Films with (10-10) faces and their density of states near the Fermi level and work function

So what's in the table: 11 films with (10-10) faces, with density of states near the Fermi level and work function for each, worked out using r2SCAN in VASP. All structures had already been relaxed with PBEsol before these calculations.

```
crystal,crystal structure,film,DOS within 0.2 eV of the Fermi level (states/eV per atom),work function (eV)
ZnNiTe2(10-10),P-3m1,14.6 Å,0.569,4.904
PdPt2Sn6(10-10),P-3m1,15.7 Å,0.416,4.461
NiBi(10-10),NiAs type,7.1 Å,0.897,4.380
HfTiN2(10-10),P-3m1,10.5 Å,0.396,4.083
NbMo2(10-10),–,"12 Å, Mo at the surface",0.665,3.938
ZrHf2CN2(10-10),P-3m1,11.2 Å,0.239,3.793
Ti3Be2Ga(10-10),P-3m1,11.0 Å,0.972,3.558
ZrRuP(10-10),P-62m,22.2 Å,0.595,3.505
LaZnPd2(10-10),P6_3/mmc,11.4 Å,0.455,3.263
Nb2C(10-10),CdI2 type,8.1 Å,0.733,3.253
Ti2CN(10-10),R-3m,3.5 Å,0.333,3.134
```

Ti3Be2Ga(10-10) has the highest density of states near the Fermi level here, 0.972 states/eV per atom. At the other end is ZrHf2CN2(10-10), with 0.239 states/eV per atom. If you try to line up density of states near the Fermi level against work function here, no pattern really shows up. Of the crystals listed, 3 contain nitrogen. Their density of states near the Fermi level averages 0.323 states/eV per atom, against 0.663 states/eV per atom for the remaining ones.